The table lists the formation energy and mean nearest-neighbour distance of 6 crystals that contain copper, calculated with PBEsol in VASP 6.6.1. Mean atomic masses follow from the composition and are not outputs of the calculations.

| crystal | structure | mean atomic mass (u) | formation energy (eV/atom) | mean nearest-neighbour distance (Å) |
|---|---|---|---|---|
| LaCuO2 | P6_3/mmc | 58.6 | -2.358 | 1.95 |
| Li2CuAgF4 | P-6m2 | 32.7 | -1.897 | 2.08 |
| GaCuHg2S4 | Ama2 | 82.8 | -0.378 | 2.35 |
| Cu3Pt | P-6m2 | 96.4 | -0.047 | 2.54 |
| TiCuPtRu | Pmmm | 101.9 | -0.485 | 2.60 |
| ScCuTe2 | I-42d | 90.9 | -0.560 | 2.63 |

- A higher mean atomic mass mostly goes with a higher formation energy.
- Compared with Li2CuAgF4, LaCuO2 has a higher mean atomic mass, 58.6 u against 32.7 u, and nevertheless a lower formation energy, -2.358 eV/atom against -1.897 eV/atom.
- At the extremes of formation energy lie Cu3Pt, with -0.047 eV/atom, and LaCuO2, with -2.358 eV/atom.

These results say nothing about the synthesis of the crystals, and several of them exist only as computed structures.